The table holds 6 crystals of three elements. It lists their band gap and effective hole mass. VASP 6.6.1 was used to compute these with AM05+U. A separate relaxation with r2SCAN gave the crystal structures. Unlike the other values, the mean atomic mass is not computed. It comes from the formula alone.

| crystal | mean atomic mass (u) | band gap (eV) | hole mass (mₑ) |
|---|---|---|---|
| TiAl2O5 (Cmcm) | 23 | 3.4 | 1.1 |
| ZrAl2O5 (Cmcm) | 28 | 4.8 | 1.2 |
| TiSnO3 (P2_1/m) | 43 | 2.4 | 1.4 |
| CsNiF3 (cubic perovskite) | 50 | 4.3 | 1.5 |
| Zn2CdS3 (I-4m2) | 57 | 1.8 | 0.4 |
| Zn3HgSe4 (Cm) | 89 | 0.6 | 0.2 |

CsNiF3 has the largest effective hole mass in the table, at 1.5 mₑ. Zn3HgSe4 has the smallest, at 0.2 mₑ. The effective hole mass mostly grows with the band gap. A few crystals may break this pattern. TiAl2O5 and TiSnO3 go against this tendency. TiAl2O5 has the larger band gap, 3.4 eV against 2.4 eV. Yet its effective hole mass is smaller, 1.1 mₑ against 1.4 mₑ. 3 crystals contain oxygen. Their mean effective hole mass is 1.2 mₑ. The mean for the others is 0.7 mₑ.